### Point defects in crystals that contain zirconium compared by outward shift of the neighbours and defect formation energy

The table lists outward shift of the neighbours and defect formation energy for 11 point defects in crystals that contain zirconium. All values were calculated with PBEsol in VASP.

```
crystal,crystal structure,defect,mean outward shift of neighbours (Å),defect formation energy (eV)
ZrHf2NbO8,Amm2,"O vacancy (site 5 of 6), cell of 23 atoms",-0.055,5.2
Zr4TiC5,C2/m,"Zr vacancy (site 1 of 2), cell of 29 atoms",0.102,9.5
ZrHfTiN3,I4mm,"Hf vacancy, cell of 29 atoms",0.100,3.2
ZrHfN2,P4/mmm,"Hf vacancy, −0.8% biaxial strain in the (001) plane, cell of 31 atoms",0.067,2.9
Zr2GaBiTe2,P-4m2,"Ga-on-Te antisite, cell of 24 atoms",-0.025,1.5
ZrHfO4,P2_1,"Hf vacancy, cell of 23 atoms",0.224,17.0
Ba2ZrTiO6,Amm2,"Zr-on-Ba antisite, cell of 30 atoms",-0.046,2.7
ZrB2,P6/mmm,"Zr vacancy, cell of 23 atoms",-0.004,3.0
ZrWC,P3m1,"Zr vacancy, cell of 26 atoms",0.102,4.5
Zr3Ni3Sb4,I-43d,"Ni vacancy, cell of 39 atoms",-0.058,1.3
ZrHf2TiO8,Pm,"O vacancy (next to 1 Hf and 2 Zr), cell of 23 atoms",-0.001,5.9
```

The Hf vacancy in ZrHfO4 has the highest defect formation energy in the table: 17.0 eV. The Ni vacancy in Zr3Ni3Sb4 has the lowest: 1.3 eV. Sorting by outward shift of the neighbours roughly sorts by defect formation energy too. The crystals with a larger outward shift of the neighbours mostly show a higher defect formation energy.

The Hf vacancy in ZrHfN2 and the O vacancy in ZrHf2NbO8 form an exception. The Hf vacancy in ZrHfN2 has a larger outward shift of the neighbours (0.067 Å against -0.055 Å). Its defect formation energy is lower all the same (2.9 eV against 5.2 eV). Mean defect formation energy: 7.7 eV for the 4 crystals that contain oxygen, 3.7 eV for all others. The defects carry no charge. The energies assume atoms are exchanged with the pure elements.